The table lists the band gap and lattice parameter c of 12 crystals of space group P2/c. All values were calculated with PBEsol in Quantum ESPRESSO.

| crystal | band gap (eV) | c (Å) |
|---|---|---|
| TaVBi2O8 | 2.61 | 6.18 |
| ZrHfO4 | 4.13 | 5.99 |
| HfTiO4 | 2.90 | 5.74 |
| LaTaO4 | 3.91 | 5.46 |
| HfTiO | 0.00 | 5.35 |
| ZrSiO4 | 3.44 | 5.33 |
| YTaO4 | 4.01 | 5.28 |
| ScTaO4 | 4.12 | 5.10 |
| ScNbO4 | 3.54 | 5.07 |
| NiWO4 | 0.40 | 4.89 |
| NbAlO4 | 3.24 | 4.87 |
| FeCo | 0.00 | 4.84 |

No consistent relation between the band gap and the lattice parameter c appears in this set. Split the table. The 4 crystals that contain tantalum average 3.66 eV in band gap. The others average 2.21 eV.